Young's modulus, elastic constant C13 and lattice parameter a of crystals of space group P4_2/mnm

Listed below are 7 crystals of space group P4_2/mnm, each with its Young's modulus, elastic constant C13 and lattice parameter a, all calculated with CHGNet 0.3.0 as implemented in the chgnet package.

| crystal | Young's modulus (GPa) | C13 (GPa) | a (Å) |
|---|---|---|---|
| In2MoO6 | 113 | 104 | 4.8767 |
| HfO2 | 224 | 166 | 4.8677 |
| SnO2 | 147 | 112 | 4.8349 |
| TiO2 | 236 | 149 | 4.6502 |
| Ga2MoO6 | 168 | 105 | 4.6369 |
| Al2MoO6 | 225 | 132 | 4.5319 |
| SiO2 | 363 | 132 | 4.2281 |

In general, the Young's modulus increases with the elastic constant C13, although the correspondence is not strict. HfO2 departs from this trend. Its elastic constant C13 is higher than that of SiO2 (166 GPa against 132 GPa), yet its Young's modulus is lower (224 GPa against 363 GPa). The 3 crystals that contain molybdenum have a mean elastic constant C13 of 114 GPa, compared with 140 GPa for the remainder.